Computed work function and net spin moment per atom of films that contain titanium

Below you will find work function and net spin moment per atom of 11 films that contain titanium. The numbers come from PBEsol calculations run in VASP.

```
crystal             crystal structure                     film  work function (eV)  net moment per atom (μB)
TiCrSb2(10-10)                  P-3m1                   14.0 Å                4.77                      0.62
Ti2Cr2Sb3As(10-10)                  –  14 Å, As at the surface                4.68                      0.61
TiMnRhGe(110)                       –  13 Å, Ge at the surface                4.47                      0.19
Ti2Ag3(001)                         –  10 Å, Ti at the surface                4.32                      0.46
Ti4AlSi3(001)                       –  10 Å, Al at the surface                4.25                      0.16
Ti20Al9Si6(0001)                    –  11 Å, Si at the surface                4.23                      0.18
TiAu(110)                           –   7 Å, Au at the surface                4.14                      0.42
Ti3Sn(110)                      Fm-3m                    4.6 Å                4.11                      0.07
Ti2In4Cd(100)                       –  10 Å, Cd at the surface                4.00                      0.20
TiN(11-20)                    WC type                   10.1 Å                3.82                      0.01
Zr13Ti2O10(10-11)                   –  12 Å, Ti at the surface                3.08                      0.06
```

Of all the crystals listed, TiCrSb2(10-10) has the largest net spin moment per atom (0.62 μB) and TiN(11-20) the smallest (0.01 μB). Sorting by work function mostly sorts by net spin moment per atom as well: crystals with a larger work function generally show a larger net spin moment per atom. Compare Ti4AlSi3(001) with Ti2In4Cd(100): Ti4AlSi3(001) has the larger work function, 4.25 eV against 4.00 eV, and still its net spin moment per atom is smaller, 0.16 μB against 0.20 μB.